# Calculated volume per atom, Debye temperature and Poisson's ratio of crystals that contain nitrogen

All values below come from PET-OMat-S calculations in UPET 0.3.1 and give the volume per atom, Debye temperature and Poisson's ratio of 18 crystals that contain nitrogen.

```
crystal        structure  volume per atom (Å³)  elastic Debye temperature (K)  Poisson's ratio
ScAlGaN3            I4mm                 10.05                         809.83            0.223
CrN            rock salt                  8.79                         745.92            0.224
Ti3Nb2VN6           Amm2                  9.90                         713.40            0.288
ZrCrMo4N6           P3m1                 10.19                         702.89            0.245
FeN               I4/mmm                  8.21                         668.13            0.271
Mg3CdSi2Ge2N8         P1                 11.81                         664.80            0.251
Sc3AlIn2N6            Cm                 11.55                         649.26            0.242
TaNbN2              Imm2                 11.04                         644.38            0.233
Ta2Mo4CN5           P3m1                 10.44                         639.93            0.252
Sc3Ga2N5            Immm                 10.87                         630.08            0.293
Zr4NbCrN6          P-3m1                 11.33                         619.15            0.276
HfNbN2              Pmmn                 11.28                         556.85            0.269
Mg2GeSnN4             Pc                 13.20                         553.57            0.261
Al2Ga4P3N3            Pm                 15.66                         497.28            0.261
Ge3Sn3N8              C2                 13.49                         462.16            0.274
Y4AlInN6            P3m1                 16.65                         363.06            0.359
GaInAsN               Cm                 19.47                         314.69            0.295
In4Sb2PN            Pmm2                 27.77                         206.02            0.333
```

Crystals with a higher Poisson's ratio tend to have a lower Debye temperature. Exceptions exist, among them Ti3Nb2VN6 and Ta2Mo4CN5. The Poisson's ratio of Ti3Nb2VN6 is higher (0.288 versus 0.252), while its Debye temperature is higher (713.40 K versus 639.93 K). Another case: Sc3Ga2N5 shows a higher Poisson's ratio than Al2Ga4P3N3 does (0.293 and 0.261), and still its Debye temperature, at 630.08 K, is higher than the 497.28 K of Al2Ga4P3N3.